## Films with (110) faces: electron affinity, ionisation energy and band gap

Using GPAW 26.7.0 with PBEsol+D3(BJ), the electron affinity, ionisation energy and band gap were calculated for 8 films with (110) faces, and the results are collected in the table below. A separate method, PBE, was used to relax the crystal structures before these calculations were made.

| crystal | crystal structure | film | electron affinity (eV) | ionisation energy (eV) | band gap (eV) |
|---|---|---|---|---|---|
| LiCdAs(110) | half-Heusler | 8.9 Å | 3.77 | 4.2 | 0.5 |
| SiS2(110) | I-42d | 12.0 Å | 4.34 | 6.8 | 2.4 |
| BAs(110) | zinc blende | 20.4 Å | 4.85 | 5.1 | 0.3 |
| MgO(110) | rock salt | 9.0 Å | 2.68 | 4.7 | 2.1 |
| BaPbCl4(110) | – | 10 Å, Pb at the surface | 3.36 | 6.8 | 3.5 |
| BaCl2(110) | – | 10 Å, Ba at the surface | 1.46 | 6.2 | 4.8 |
| ZnSe(110) | zinc blende | 18.3 Å | 4.28 | 5.7 | 1.4 |
| GaP(110) | zinc blende | 5.8 Å | 4.96 | 5.4 | 0.5 |

As a rough trend, the band gap is larger for crystals whose ionisation energy is higher. An exception is GaP(110): its ionisation energy is higher than that of MgO(110) (5.4 eV against 4.7 eV), yet its band gap is smaller (0.5 eV against 2.1 eV).